Crystals of space group Fmm2: density, mean nearest-neighbour distance and band gap

For 11 crystals of space group Fmm2, density, mean nearest-neighbour distance and band gap were calculated with PBEsol, using GPAW 26.7.0. The results are tabulated below. PBEsol usually underestimates band gaps compared with measurement.

| crystal | density (g/cm³) | mean nearest-neighbour distance (Å) | band gap (eV) |
|---|---|---|---|
| Cs2Ga2Br3Cl3 | 4.16 | 2.7500 | 0.75 |
| Na2Ga2Te3Se | 5.07 | 2.7468 | 0.38 |
| BaCuGe3 | 6.73 | 2.6821 | 0.00 |
| Cu2HgSnTe4 | 6.74 | 2.6160 | 0.00 |
| GaIn3Sb2As2 | 5.65 | 2.5971 | 0.00 |
| Cu3BiTe4 | 6.80 | 2.5821 | 0.00 |
| Mg2Zn2Te3Se | 4.62 | 2.5645 | 1.45 |
| Ag2GePbS4 | 5.57 | 2.3757 | 0.81 |
| MgZn3Se2S2 | 4.25 | 2.3756 | 1.78 |
| Co2NiPtB2 | 11.58 | 2.1521 | 0.00 |
| Mg2Ge2SeC2S | 3.93 | 2.1246 | 0.41 |

Density and band gap tend to move in opposite directions: where density is higher, band gap is usually smaller. An exception: Mg2Zn2Te3Se has a higher density than Mg2Ge2SeC2S (4.62 g/cm³, 3.93 g/cm³), while its band gap of 1.45 eV is larger than the 0.41 eV of Mg2Ge2SeC2S.

The 3 crystals that contain magnesium have a mean band gap of 1.21 eV. The others average 0.24 eV. The density of GaIn3Sb2As2 and Ag2GePbS4 is almost equal, 5.65 g/cm³ and 5.57 g/cm³. Their band gap differs clearly: 0.00 eV against 0.81 eV.